### Calculated change in volume per atom and substitution energy for point defects in crystals that contain selenium

This table holds change in volume per atom and substitution energy of 6 point defects in crystals that contain selenium. Each value is an r2SCAN result from the unnamed code.

```
crystal     crystal structure                      defect  change in volume (%)  substitution energy (eV)
Cu2ZnSnSe4              I-42m   B-doped, cell of 32 atoms                  -4.7                     1.390
Cr3Se4                    P-1  Ti-doped, cell of 28 atoms                   0.0                    -1.066
LiInSe2              I4_1/amd  Te-doped, cell of 32 atoms                   1.8                     0.809
Ge3SnTe3Se                 Pm  In-doped, cell of 32 atoms                  -0.8                    -0.108
Bi4SeS                  P-3m1   I-doped, cell of 36 atoms                   3.7                    -0.774
SnPb4TeSe4                 Cm  Al-doped, cell of 30 atoms                  -2.2                     0.816
```

- Sorting by substitution energy brings out an inverse trend. A higher substitution energy generally means a smaller change in volume per atom.
- Against the trend, Te-doped LiInSe2 has a higher substitution energy than Ti-doped Cr3Se4, 0.809 eV against -1.066 eV, and a change in volume per atom that is larger, 1.8 % against 0.0 %.
- I-doped Bi4SeS has the largest change in volume per atom in the table, 3.7 %. B-doped Cu2ZnSnSe4 has the smallest, -4.7 %.